**Films that contain nitrogen: calculated ionisation energy, electron affinity and band gap**

Using VASP 6.6.1 with TPSS, I obtained ionisation energy, electron affinity and band gap for 8 films that contain nitrogen. These are listed in the table. The geometries had been relaxed with r2SCAN before I ran these calculations.

| crystal | crystal structure | film | ionisation energy (eV) | electron affinity (eV) | band gap (eV) |
|---|---|---|---|---|---|
| Sc5InN6(100) | C2/m | 14.3 Å | 3.324 | 3.047 | 0.3 |
| InN(110) | zinc blende | 12.5 Å | 5.055 | 4.713 | 0.3 |
| Ge3N4(0001) | P6_3/m | 7.7 Å | 5.927 | 4.955 | 1.0 |
| TaNO(001) | P2_1/c | 5.2 Å | 6.424 | 4.439 | 2.0 |
| ScAlN2(11-20) | P3m1 | 10.0 Å | 4.146 | 1.846 | 2.3 |
| AlBN2(11-20) | P3m1 | 8.6 Å | 5.102 | 2.182 | 2.9 |
| H4BrN(110) | P-43m | 14.0 Å | 5.597 | 1.538 | 4.1 |
| CsCSN(100) | Pnma | 4.1 Å | 5.877 | 1.392 | 4.5 |

On the whole, a larger electron affinity goes with a smaller band gap in this table. An exception is Ge3N4(0001): its electron affinity (4.955 eV) is larger than that of Sc5InN6(100) (3.047 eV), yet its band gap (1.0 eV) is larger than that of Sc5InN6(100) (0.3 eV).